Crystals of four elements: density and mean nearest-neighbour distance

Calculations with PBE+U, run in Quantum ESPRESSO 7.5, provide the density and mean nearest-neighbour distance of the 18 crystals of four elements in the table below. The calculations do not produce the mean atomic mass. It follows from the formula.

| crystal | structure | density (g/cm³) | mean atomic mass (u) | mean nearest-neighbour distance (Å) |
|---|---|---|---|---|
| HfTiPb2O6 | Imm2 | 8.938 | 73.68 | 2.0647 |
| Hf2AgSbO6 | R3 | 7.094 | 68.26 | 2.0575 |
| Ti2Pb2SO5 | Amm2 | 6.413 | 62.22 | 2.0575 |
| Ba2TiSnO6 | Fm-3m | 6.425 | 53.72 | 2.1964 |
| Ba2TiSnO6 | Amm2 | 6.325 | 53.72 | 2.1576 |
| YInCu2O4 | C2/m | 5.430 | 49.35 | 1.9610 |
| SrTi2PbO6 | P4mm | 6.465 | 48.65 | 2.0882 |
| SrTi2PbO6 | Fm-3m | 6.524 | 48.65 | 2.1420 |
| NaTi2BiO6 | R3 | 5.760 | 42.37 | 1.9986 |
| BaSrTi2O6 | I4mm | 5.416 | 41.67 | 2.1178 |
| BaSrTi2O6 | Fm-3m | 5.407 | 41.67 | 2.1655 |
| BaSrTi2O6 | P4mm | 5.424 | 41.67 | 2.1176 |
| HfTiGe2O8 | I-4m2 | 6.025 | 41.63 | 1.8165 |
| Sr2ZrTiO6 | I4/m | 5.163 | 41.03 | 2.1252 |
| KLaTi2O6 | Fm-3m | 5.026 | 36.97 | 2.1322 |
| HfTiSi2O8 | I-4m2 | 5.349 | 34.21 | 1.7120 |
| Li2TiGeO5 | P4/nmm | 3.523 | 23.82 | 1.8281 |
| Li2TiSiO5 | P4/nmm | 2.982 | 18.87 | 1.7602 |

When we move to crystals whose density is higher, the mean atomic mass mostly becomes higher too. SrTi2PbO6 (P4mm) runs against this tendency: its density is higher than that of Ba2TiSnO6 (Amm2) (6.465 g/cm³ against 6.325 g/cm³), yet its mean atomic mass is lower (48.65 u against 53.72 u).

To obtain the density, divide the mean atomic mass by the volume per atom. If the mass is in u and the volume in Å³, the factor 1.6605 converts the result to g/cm³. On average, the density is 7.085 g/cm³ for the 4 crystals that contain lead and 5.382 g/cm³ for the rest. Calculations of this kind do not show whether all of these crystals can be made, and some of them exist only on paper.